The table lists the band gap, ionisation energy and surface energy of 16 films that contain sulfur, calculated with PBEsol in GPAW.

| crystal | crystal structure | film | band gap (eV) | ionisation energy (eV) | surface energy (J/m²) |
|---|---|---|---|---|---|
| Na2SO4(001) | Fddd | 9.3 Å | 4.87 | 6.97 | 0.32 |
| MgS(11-20) | wurtzite | 10.1 Å | 3.38 | 6.48 | 0.61 |
| Li2Ga2Se3S(010) | Cm | 3.9 Å | 2.76 | 6.33 | 0.22 |
| ZrHgS3(11-20) | R-3c | 9.9 Å | 1.05 | 6.16 | 0.52 |
| Ga2S3(010) | Cc | 6.4 Å | 2.04 | 6.08 | 0.43 |
| ZnHgS2(11-20) | P3m1 | 5.9 Å | 1.85 | 6.00 | 0.31 |
| Cd3Se2S(010) | Imm2 | 12.7 Å | 1.23 | 5.77 | 0.34 |
| HgS(11-20) | wurtzite | 4.2 Å | 1.50 | 5.65 | 0.18 |
| GaCuS2(11-20) | P3m1 | 3.7 Å | 1.90 | 5.55 | 0.32 |
| GaCuSeS(11-20) | P3m1 | 7.7 Å | 0.71 | 5.17 | 0.21 |
| MnSbS2Br(010) | C2/m | 7.6 Å | 0.66 | 5.13 | 0.36 |
| Bi2SO2(101) | I4/mmm | 3.6 Å | 1.76 | 4.94 | 0.59 |
| Ge5Te3S2(010) | Cm | 6.0 Å | 0.51 | 4.77 | 0.43 |
| B2CS(11-20) | R3m | 5.8 Å | 0.49 | 4.71 | 1.32 |
| NaLiS2(010) | C2/m | 6.9 Å | 0.85 | 4.52 | 0.47 |
| CaYAsS(110) | P4/mmm | 8.5 Å | 0.34 | 3.95 | 0.66 |

Most crystals with a larger band gap also have a higher ionisation energy, with some exceptions. The trend does not always hold. GaCuS2(11-20) has a larger band gap than ZrHgS3(11-20) (1.90 eV against 1.05 eV), yet its ionisation energy is lower: 5.55 eV compared with 6.16 eV. At 6.97 eV, the ionisation energy of Na2SO4(001) is the highest in the table. At 3.95 eV, that of CaYAsS(110) is the lowest.